## Calculated density and volume per atom for crystals that contain strontium

Using UPET and PET-OMAD-S, the density and volume per atom were calculated for 13 crystals that contain strontium, as listed in the table below. Keep in mind that the mean atomic mass comes straight from the formula, not from the calculations.

```json
[
  {"crystal": "SrCaPb6", "structure": "P4/mmm", "density (g/cm³)": 9.649, "mean atomic mass (u)": 171, "volume per atom (Å³)": 29.5},
  {"crystal": "Sr2AsH", "structure": "P4/mmm", "density (g/cm³)": 4.094, "mean atomic mass (u)": 63, "volume per atom (Å³)": 25.5},
  {"crystal": "Sr6GaN5", "structure": "P6_3/mcm", "density (g/cm³)": 4.522, "mean atomic mass (u)": 55, "volume per atom (Å³)": 20.4},
  {"crystal": "SrZn2Sb2", "structure": "P-3m1", "density (g/cm³)": 5.826, "mean atomic mass (u)": 92, "volume per atom (Å³)": 26.3},
  {"crystal": "SrPd2Sb2", "structure": "I4/mmm", "density (g/cm³)": 7.795, "mean atomic mass (u)": 109, "volume per atom (Å³)": 23.2},
  {"crystal": "Ba3SrZr2Nb2O12", "structure": "I4mm", "density (g/cm³)": 6.303, "mean atomic mass (u)": 53, "volume per atom (Å³)": 14.0},
  {"crystal": "SrB2C2", "structure": "I4/mcm", "density (g/cm³)": 3.819, "mean atomic mass (u)": 27, "volume per atom (Å³)": 11.6},
  {"crystal": "SrSn", "structure": "Cmcm", "density (g/cm³)": 5.109, "mean atomic mass (u)": 103, "volume per atom (Å³)": 33.5},
  {"crystal": "Sr5Bi3", "structure": "P6_3/mcm", "density (g/cm³)": 5.943, "mean atomic mass (u)": 133, "volume per atom (Å³)": 37.2},
  {"crystal": "SrHfO3", "structure": "Cmcm", "density (g/cm³)": 7.767, "mean atomic mass (u)": 63, "volume per atom (Å³)": 13.4},
  {"crystal": "SrSnP", "structure": "P4/nmm", "density (g/cm³)": 4.739, "mean atomic mass (u)": 79, "volume per atom (Å³)": 27.7},
  {"crystal": "SrFe2As2", "structure": "I4/mmm", "density (g/cm³)": 6.671, "mean atomic mass (u)": 70, "volume per atom (Å³)": 17.4},
  {"crystal": "SrClF", "structure": "P4/nmm", "density (g/cm³)": 4.091, "mean atomic mass (u)": 47, "volume per atom (Å³)": 19.2}
]
```

Sr5Bi3 has the largest volume per atom in the table, at 37.2 Å³, and SrB2C2 the smallest, at 11.6 Å³. Crystals with a larger volume per atom mostly have a higher mean atomic mass as well. It does not hold for SrSnP and SrPd2Sb2. Here the crystal with the larger volume per atom, SrSnP (27.7 Å³ against 23.2 Å³), is also the one whose mean atomic mass is lower (79 u against 109 u).